This table gives density of states near the Fermi level, lattice parameter c and density for 6 crystals of space group P3m1 that contain ruthenium. Calculations done in SIESTA at the PBEsol level.

| crystal | DOS within 0.2 eV of the Fermi level (states/eV per atom) | c (Å) | density (g/cm³) |
|---|---|---|---|
| CoNiRuSi6 | 0.36 | 9.56 | 5.3 |
| Ti2AlRu | 0.83 | 8.45 | 6.0 |
| MnCoRu2 | 1.18 | 8.09 | 11.0 |
| Ru2SiGe3 | 0.52 | 7.06 | 7.4 |
| ZrTiRuN3 | 0.39 | 6.95 | 7.6 |
| AlNiRu | 0.94 | 6.07 | 8.2 |

For lattice parameter c, CoNiRuSi6 is at the top with 9.56 Å and AlNiRu at the bottom with 6.07 Å. Crystals with a higher density mostly have a smaller lattice parameter c. Not without exceptions. MnCoRu2 and ZrTiRuN3 go against this. Density: 11.0 g/cm³ for MnCoRu2, 7.6 g/cm³ for ZrTiRuN3. Lattice parameter c: 8.09 Å for MnCoRu2, 6.95 Å for ZrTiRuN3. So MnCoRu2 has the higher density but the larger lattice parameter c.